Calculations with TPSS in VASP supplied the volume per atom, density of states near the Fermi level and Fermi velocity shown for the 6 crystals that contain nitrogen in this table.

| crystal | structure | volume per atom (Å³) | DOS within 0.2 eV of the Fermi level (states/eV per atom) | mean Fermi velocity (×10⁵ m/s) |
|---|---|---|---|---|
| MoN | rock salt | 10.21 | 0.9 | 5.891 |
| InN | WC type | 13.33 | 0.2 | 3.949 |
| TaN | rock salt | 10.76 | 0.4 | 9.522 |
| CrN | WC type | 8.03 | 0.7 | 3.303 |
| WN | WC type | 10.37 | 0.5 | 7.032 |
| In2SbN | P-4m2 | 24.37 | 0.4 | 5.282 |

The largest volume per atom in the set belongs to In2SbN (24.37 Å³), and the smallest belongs to CrN (8.03 Å³). Sorting the table by density of states near the Fermi level shows the volume per atom changing in the opposite direction in most cases, if not in all. Not every pair follows it, however. For MoN the density of states near the Fermi level is 0.9 states/eV per atom and for CrN it is 0.7 states/eV per atom, so MoN has the higher density of states near the Fermi level, but its volume per atom of 10.21 Å³ is larger than the 8.03 Å³ found for CrN.